### The volume per atom and effective electron mass of crystals of space group C2 that contain oxygen

We look at the volume per atom and effective electron mass of 11 crystals of space group C2 that contain oxygen. The numbers are calculated, not measured. The method is PBE, and the program is VASP.

| crystal | volume per atom (Å³) | electron mass (mₑ) |
|---|---|---|
| Li4Al3GaO8 | 10.947 | 0.475 |
| MgZn2O3 | 12.308 | 0.227 |
| LuB3O6 | 12.442 | 0.607 |
| Li4Cd2SiGeO8 | 12.472 | 0.446 |
| LiTaNbAgO6 | 13.467 | 1.201 |
| MgSc4HfIn2O12 | 14.531 | 0.512 |
| Au2BiAsO8 | 17.272 | 1.522 |
| SiO2 | 17.506 | 0.583 |
| HfSiGe2O8 | 17.996 | 0.612 |
| Mg2C2S3O3 | 18.550 | 2.009 |
| Zr2GeO6 | 21.633 | 0.695 |

A larger effective electron mass usually means a larger volume per atom in this table. The link is a tendency, not an exact one. Compare LiTaNbAgO6 with SiO2. The effective electron mass of LiTaNbAgO6 is larger, 1.201 mₑ against 0.583 mₑ. But the volume per atom of LiTaNbAgO6 is smaller, 13.467 Å³ against 17.506 Å³.

Volumes from PBE tend to be slightly too large. As a result, densities tend to be slightly too low.